## Crystals of space group P2: effective electron mass, density and band gap

The following table gathers 8 crystals of space group P2, together with their effective electron mass, density and band gap as calculated at the PBE level in the unnamed plane-wave code. Unlike the other columns, the mean atomic mass was not calculated but simply follows from the formula of each crystal.

```json
[
  {"crystal": "Al2Ga2SbAs2P", "electron mass (mₑ)": 0.07, "density (g/cm³)": 4.220, "band gap (eV)": 0.425, "mean atomic mass (u)": 62},
  {"crystal": "Y2Sc2AlIn3N8", "electron mass (mₑ)": 0.18, "density (g/cm³)": 6.166, "band gap (eV)": 1.102, "mean atomic mass (u)": 47},
  {"crystal": "Si2GeSn3O12", "electron mass (mₑ)": 0.43, "density (g/cm³)": 4.181, "band gap (eV)": 1.978, "mean atomic mass (u)": 38},
  {"crystal": "SiGe2Sn3O12", "electron mass (mₑ)": 0.45, "density (g/cm³)": 4.120, "band gap (eV)": 2.372, "mean atomic mass (u)": 40},
  {"crystal": "SnSiO4", "electron mass (mₑ)": 0.53, "density (g/cm³)": 3.730, "band gap (eV)": 2.605, "mean atomic mass (u)": 35},
  {"crystal": "Sc2TaNbO8", "electron mass (mₑ)": 1.99, "density (g/cm³)": 5.717, "band gap (eV)": 3.641, "mean atomic mass (u)": 41},
  {"crystal": "LuYTa2O8", "electron mass (mₑ)": 2.17, "density (g/cm³)": 8.342, "band gap (eV)": 4.187, "mean atomic mass (u)": 63},
  {"crystal": "YScNb2O8", "electron mass (mₑ)": 2.21, "density (g/cm³)": 4.982, "band gap (eV)": 3.560, "mean atomic mass (u)": 37}
]
```

If you plot the effective electron mass against the band gap, most points follow a rising trend, so a larger band gap usually means a larger effective electron mass. Contrary to this tendency, Sc2TaNbO8 has a larger band gap than YScNb2O8 (3.641 eV against 3.560 eV), while its effective electron mass is smaller (1.99 mₑ against 2.21 mₑ). Of all the crystals here, LuYTa2O8 has the largest band gap (4.187 eV), while Al2Ga2SbAs2P has the smallest (0.425 eV).